I used UPET 0.3.1 with PET-OMAD-S to calculate the longitudinal speed of sound, estimated Vickers hardness and volume per atom for 13 crystals of 5 elements. The table gives the values I obtained.

```
crystal	structure	longitudinal speed of sound (km/s)	estimated Vickers hardness (GPa)	volume per atom (Å³)
AlIn6BP6N2	Imm2	5.31	5.89	20.14
Al4GaInAs2P4	C2	5.91	5.71	21.94
Al4GaIn3As2P6	Cm	5.47	5.19	22.77
Al5GaIn6As2P10	P1	5.34	5.09	23.14
AlGaIn2AsP3	Cm	5.07	5.03	23.34
Al2GaIn3As3P3	Cm	4.88	4.88	24.07
Al5In3Sb2As2P4	Cm	4.98	4.58	24.87
AlGa2InSbAs3	Cm	4.38	4.60	25.49
Al2GaInB2Sb6	C2	4.29	4.32	25.69
Al2In4Sb2AsP3	Cm	4.40	3.91	26.64
AlGaIn2SbAs3	Cm	4.19	4.15	26.95
GaIn3Sb2AsP	Pmm2	3.85	3.49	29.04
Al2GaIn2Sb4As	C2	3.98	3.67	29.73
```

I found the highest longitudinal speed of sound for Al4GaInAs2P4, at 5.91 km/s, while the lowest belongs to GaIn3Sb2AsP, at 3.85 km/s. When I compared the longitudinal speed of sound with the volume per atom, a higher longitudinal speed of sound was most of the time linked to a smaller volume per atom. An example that breaks the pattern is Al4GaIn3As2P6 compared with AlIn6BP6N2. Its longitudinal speed of sound (5.47 km/s) is higher than that of AlIn6BP6N2 (5.31 km/s), and still its volume per atom (22.77 Å³) is larger than the 20.14 Å³ of AlIn6BP6N2.